Table of lattice parameter a and density for crystals of space group P-4m2 that contain nitrogen

This entry holds the lattice parameter a and density of 13 crystals of space group P-4m2 that contain nitrogen, as calculated with TPSS in VASP.

```
crystal   a (Å)  density (g/cm³)
HfSnN2F2   3.65             8.42
ZrHfN2F2   3.65             8.09
HfTiN2F2   3.57             7.56
GaInN2     3.36             6.46
In2SbN     3.94             6.23
In2AsN     3.95             6.07
In2PN      3.89             5.52
YGaN2      3.49             5.22
ScInN2     3.54             5.10
GaAlN2     3.16             4.68
AlBN2      2.81             3.35
AlPN2      3.42             3.31
KYMgN2     4.15             2.72
```

Of all entries, KYMgN2 shows the largest lattice parameter a (4.15 Å) and AlBN2 the smallest (2.81 Å). Knowing the density of a crystal here says little about its lattice parameter a.

The 3 crystals that contain aluminium have a mean lattice parameter a of 3.13 Å, the others one of 3.72 Å. The series In2PN 3.89 Å, In2AsN 3.95 Å, In2SbN 3.94 Å shows no steady trend in the lattice parameter a down the group. A pair close in density but not in lattice parameter a is AlBN2 and AlPN2: density 3.35 g/cm³ and 3.31 g/cm³, lattice parameter a 2.81 Å and 3.42 Å.